**Calculated electron affinity and mean nearest-neighbour distance for sheets that contain zirconium**

We take 10 sheets that contain zirconium and compare their electron affinity and mean nearest-neighbour distance, calculated with optB88-vdW using CP2K.

| crystal | form | electron affinity (eV) | mean nearest-neighbour distance (Å) |
|---|---|---|---|
| ZrNCl | single layer | 5.10 | 2.35 |
| ZrHf4TiS12 | single layer | 5.79 | 2.51 |
| ZrHfSnS6 | single layer | 5.76 | 2.53 |
| ZrHfSnSeS5 | single layer | 5.78 | 2.55 |
| ZrHfS4 | 2 layers | 5.68 | 2.55 |
| ZrS2 | turned 180°, S over S | 5.79 | 2.58 |
| ZrSnS4 | 2 layers | 6.69 | 2.58 |
| Zr2HfTiSe8 | single layer | 5.47 | 2.64 |
| ZrHfSnSe6 | single layer | 5.62 | 2.67 |
| ZrHfSe4 | single layer | 5.30 | 2.68 |

Looking at mean nearest-neighbour distance, the range runs from 2.35 Å for ZrNCl up to 2.68 Å for ZrHfSe4. Sorting by mean nearest-neighbour distance does not put the electron affinity in any recognisable order.